## Screening crystals of four elements by volume per atom and effective electron mass

The table below lists the volume per atom and effective electron mass of 13 crystals of four elements, calculated with r2SCAN in VASP. Keep in mind that the mean atomic mass is taken from the formula and is not an output of the calculations.

```
crystal	structure	mean atomic mass (u)	volume per atom (Å³)	electron mass (mₑ)
La2NiHgO6	R-3	63	13.08	2.043
MgSc2HfO6	P-3m1	39	12.13	0.965
Zn6P3IBr2	P31m	64	24.83	0.242
ScAlIn2O6	Cm	40	11.88	0.326
LaScCdO4	I4mm	51	14.54	0.699
AlGa2InSb4	P-42m	96	30.55	0.038
HfPt2SnS8	C2/m	79	21.73	0.377
Sc2ZrS2N2	P-6m2	39	17.01	0.862
GaWBiO6	P312	62	12.76	0.737
Y2Sc5InN8	Pm	39	12.42	0.298
Ba2SrHf3O9	P4/mmm	69	14.23	0.485
MgCd2TeS2	Cc	73	27.40	0.176
Sc2AlGaAs4	Amm2	61	25.67	0.406
```

The largest volume per atom in the table, 30.55 Å³, is found for AlGa2InSb4. At the other end, ScAlIn2O6 has the smallest volume per atom, 11.88 Å³. Where the volume per atom is larger, the mean atomic mass is usually higher too. The rule does not hold for every pair. Although Sc2ZrS2N2 has the larger volume per atom (17.01 Å³, compared with 12.76 Å³ for GaWBiO6), its mean atomic mass of 39 u is lower than the 62 u of GaWBiO6. Sc2AlGaAs4 and Ba2SrHf3O9 also go against the tendency: Sc2AlGaAs4 has the larger volume per atom (25.67 Å³ against 14.23 Å³), yet its mean atomic mass is lower than that of Ba2SrHf3O9 (61 u against 69 u).